This table covers 6 crystals that contain copper. For each, the longitudinal speed of sound, Poisson's ratio and volume per atom were computed with PET-OMat-S. UPET 0.3.1 was used.

```
crystal    structure  longitudinal speed of sound (km/s)  Poisson's ratio  volume per atom (Å³)
MgCu4SeS4        R3m                                 4.6             0.41                 19.26
In2Cu2Au        P3m1                                 3.4             0.37                 18.55
GaCuS2        P4/mmm                                 5.2             0.29                 15.99
Al3NiCu         P3m1                                 6.9             0.23                 14.25
Al3NiCuRu       P3m1                                 5.5             0.40                 12.96
Al2CoCu         P2_1                                 6.3             0.29                 12.70
```

- Of all entries, the Poisson's ratio of MgCu4SeS4 is highest (0.41). That of Al3NiCu is lowest (0.23).
- A tendency is seen between Poisson's ratio and longitudinal speed of sound. Where the Poisson's ratio is higher, the longitudinal speed of sound is mostly lower.
- One exception is MgCu4SeS4 compared with In2Cu2Au: MgCu4SeS4 has the higher Poisson's ratio of the two (0.41 against 0.37), yet its longitudinal speed of sound is higher (4.6 km/s against 3.4 km/s).